**Effective electron mass, effective hole mass and minimum direct gap of crystals that contain thallium**

The effective electron mass, effective hole mass and minimum direct gap given here for 8 crystals that contain thallium were obtained by calculation, using GLLB-SC as implemented in GPAW. The geometries were not relaxed with the method used for the values here, but with PBEsol. Unlike the other columns, the mean atomic mass was not calculated but taken from the formula of each crystal.

```
crystal   structure  electron mass (mₑ)  hole mass (mₑ)  minimum direct gap (eV)  mean atomic mass (u)
InTlTe2      I4/mcm                0.17           0.342                      1.0                   144
Tl2SnSe3        P-1                0.33           0.407                      1.5                   127
TlCl           Cmcm                0.33           0.530                      4.0                   120
TlBiI4         Cmmm                0.35           0.447                      1.9                   153
Tl2ICl         Amm2                0.38           0.365                      2.8                   143
TlBiBr4        Cmmm                0.47           0.560                      2.5                   122
Tl2SiF6       Fm-3m                0.59           1.541                      8.1                    61
TlBiCl4        Cmmm                0.62           0.680                      3.2                    93
```

As a general tendency, the effective hole mass is larger where the effective electron mass is larger. Not every pair follows the trend. Tl2ICl, whose effective electron mass is larger than that of TlCl (0.38 mₑ versus 0.33 mₑ), has an effective hole mass of 0.365 mₑ, which is smaller than the 0.530 mₑ found for TlCl. The effective electron mass decreases step by step along TlBiCl4 0.62 mₑ, TlBiBr4 0.47 mₑ, TlBiI4 0.35 mₑ, where one element is exchanged for the one below it in the same group.